### Computed Poisson's ratio, Debye temperature and Young's modulus for crystals that contain nitrogen

The table collects the calculated Poisson's ratio, Debye temperature and Young's modulus of 19 crystals that contain nitrogen, obtained with PET-OMat-S as implemented in UPET.

<table>
<tr><th>crystal</th><th>structure</th><th>Poisson's ratio</th><th>elastic Debye temperature (K)</th><th>Young's modulus (GPa)</th></tr>
<tr><td>Li4P3C2N</td><td>Amm2</td><td>0.372</td><td>276.8</td><td>17.88</td></tr>
<tr><td>AlInSbN</td><td>P3m1</td><td>0.367</td><td>227.2</td><td>51.43</td></tr>
<tr><td>Cu2NCl</td><td>P3m1</td><td>0.342</td><td>280.6</td><td>56.38</td></tr>
<tr><td>ScAlN2</td><td>P-4m2</td><td>0.325</td><td>624.4</td><td>165.54</td></tr>
<tr><td>HfSi4GeN8</td><td>I-4</td><td>0.316</td><td>622.1</td><td>232.84</td></tr>
<tr><td>ScZnAlSnN4</td><td>Pm</td><td>0.304</td><td>507.3</td><td>166.11</td></tr>
<tr><td>AlIn3SbN3</td><td>Pm</td><td>0.303</td><td>303.4</td><td>92.18</td></tr>
<tr><td>InN</td><td>zinc blende</td><td>0.300</td><td>380.1</td><td>143.85</td></tr>
<tr><td>CrW3CN3</td><td>Pm</td><td>0.297</td><td>526.5</td><td>412.60</td></tr>
<tr><td>Si4GePbN8</td><td>Pm</td><td>0.292</td><td>561.1</td><td>192.25</td></tr>
<tr><td>ZrRu2N3</td><td>P-3m1</td><td>0.291</td><td>603.8</td><td>362.85</td></tr>
<tr><td>Al2In3BN6</td><td>P31m</td><td>0.287</td><td>543.1</td><td>203.66</td></tr>
<tr><td>Nb5VN6</td><td>P-6m2</td><td>0.287</td><td>677.8</td><td>405.44</td></tr>
<tr><td>MgZn3Ge2Sn2N8</td><td>P1</td><td>0.270</td><td>507.9</td><td>188.70</td></tr>
<tr><td>InBN2</td><td>I-42d</td><td>0.266</td><td>655.6</td><td>295.62</td></tr>
<tr><td>Mg2SiSnN4</td><td>Pc</td><td>0.265</td><td>613.9</td><td>195.44</td></tr>
<tr><td>AlGaIn2N4</td><td>P-42m</td><td>0.265</td><td>515.8</td><td>204.79</td></tr>
<tr><td>ZrHf2CN2</td><td>I4mm</td><td>0.236</td><td>535.3</td><td>382.55</td></tr>
<tr><td>ScAlGa6N8</td><td>C2/m</td><td>0.235</td><td>701.8</td><td>325.71</td></tr>
</table>

Values of the Poisson's ratio range from 0.235 for ScAlGa6N8 to 0.372 for Li4P3C2N. Crystals with a higher Poisson's ratio tend to have a lower Young's modulus. An exception to this tendency is provided by CrW3CN3 and Mg2SiSnN4: CrW3CN3 has the higher Poisson's ratio of the two (0.297 against 0.265), yet its Young's modulus (412.60 GPa) is higher than that of Mg2SiSnN4 (195.44 GPa). For CrW3CN3 and Si4GePbN8, the Poisson's ratio is almost identical (0.297 against 0.292), whereas the Young's modulus differs clearly (412.60 GPa against 192.25 GPa).